Refractive index at 589 nm and extinction coefficient at 193 nm computed for crystals of space group P4/mmm

The following table gives calculated values of refractive index at 589 nm and extinction coefficient at 193 nm for 8 crystals of space group P4/mmm. All calculations used r2SCAN (shifted to the G0W0@r2SCAN gap) and were run in VASP.

```
crystal	refractive index at 589 nm	extinction coefficient at 193 nm
ZrTiPb2O6	2.54	1.84
Ca2ZrTiO6	2.08	1.05
Sr2ZrTiO6	2.10	0.82
Ba2ZrTiO6	2.20	0.62
Ba2HfTiO6	2.18	0.58
Ba2ZrHfO6	2.03	0.43
SrCaZr2O6	1.97	0.31
SrCaSn2O6	1.86	0.19
```

As a rule, though not without exception, a crystal with a higher extinction coefficient at 193 nm also has a higher refractive index at 589 nm. Compare Ca2ZrTiO6 and Ba2ZrTiO6: the extinction coefficient at 193 nm is 1.05 for Ca2ZrTiO6 and 0.62 for Ba2ZrTiO6, so Ca2ZrTiO6 has the higher extinction coefficient at 193 nm. Its refractive index at 589 nm, however, is lower: 2.08 against 2.20. Split the table into the 5 crystals that contain titanium and the rest. The mean extinction coefficient at 193 nm is 0.98 for the first group and 0.31 for the second.